The following table reports calculated band gaps for 7 crystals of space group Cmmm, obtained with G0W0@PBEsol in VASP 6.6.1. Prior to these calculations, the crystal structures were relaxed with PBEsol. The mean atomic mass listed in the table is not a calculated quantity but follows directly from the chemical formula.

| crystal | mean atomic mass (u) | band gap (eV) |
|---|---|---|
| Sc3InN4 | 38 | 1.77 |
| NbInO4 | 45 | 3.46 |
| SiSn3O8 | 43 | 2.98 |
| HfSnO4 | 60 | 3.98 |
| ZrSiO4 | 31 | 3.29 |
| TiSiO4 | 23 | 2.94 |
| HfSiO4 | 45 | 3.85 |

Among the crystals considered, HfSnO4 has the largest band gap (3.98 eV), whereas Sc3InN4 has the smallest band gap (1.77 eV). The mean atomic mass and the band gap are positively correlated: where the mean atomic mass is higher, the band gap is usually larger too. This trend is not without exceptions. Sc3InN4 has a higher mean atomic mass than ZrSiO4 (38 u against 31 u), yet its band gap is smaller (1.77 eV against 3.29 eV). Along the series TiSiO4 2.94 eV, ZrSiO4 3.29 eV, HfSiO4 3.85 eV, in which a single element is replaced by the next member down its group, the band gap increases at every step.